The table lists the density, mean nearest-neighbour distance, band gap and formation energy of 10 crystals of space group C2/m that contain gallium, calculated with PBEsol in the unnamed plane-wave code.

| crystal | density (g/cm³) | mean nearest-neighbour distance (Å) | band gap (eV) | formation energy (eV/atom) |
|---|---|---|---|---|
| AlGa2Cu3O6 | 5.9 | 1.87 | 1.29 | −1.618 |
| AlGa2Ag3O6 | 7.0 | 1.98 | 0.97 | −1.534 |
| AlGa2Au3O6 | 10.1 | 1.98 | 0.16 | −1.455 |
| YSc8AlGa2N12 | 4.9 | 2.17 | 0.26 | −1.604 |
| AlGa2Cu3S6 | 4.1 | 2.19 | 0.65 | −0.508 |
| YSc8Ga2BiN12 | 5.7 | 2.21 | 0.00 | −1.365 |
| LaYSc8Ga2N12 | 5.2 | 2.21 | 0.00 | −1.504 |
| AlGaNi4Re2 | 11.9 | 2.50 | 0.00 | −0.022 |
| HfZn3AlGa2 | 7.3 | 2.74 | 0.00 | −0.178 |
| Zr6Al5Ga | 5.6 | 2.94 | 0.00 | −0.475 |

Sorted by mean nearest-neighbour distance, the crystals fall roughly into the reverse order by band gap. A larger mean nearest-neighbour distance usually comes with a smaller band gap. Compare AlGa2Cu3S6 (mean nearest-neighbour distance 2.19 Å, band gap 0.65 eV) with AlGa2Au3O6 (mean nearest-neighbour distance 1.98 Å, band gap 0.16 eV). The mean nearest-neighbour distance is larger for AlGa2Cu3S6, but the band gap is larger, contrary to the tendency. AlGa2Cu3S6 and LaYSc8Ga2N12 have nearly the same mean nearest-neighbour distance (2.19 Å and 2.21 Å) but clearly different band gaps (0.65 eV and 0.00 eV).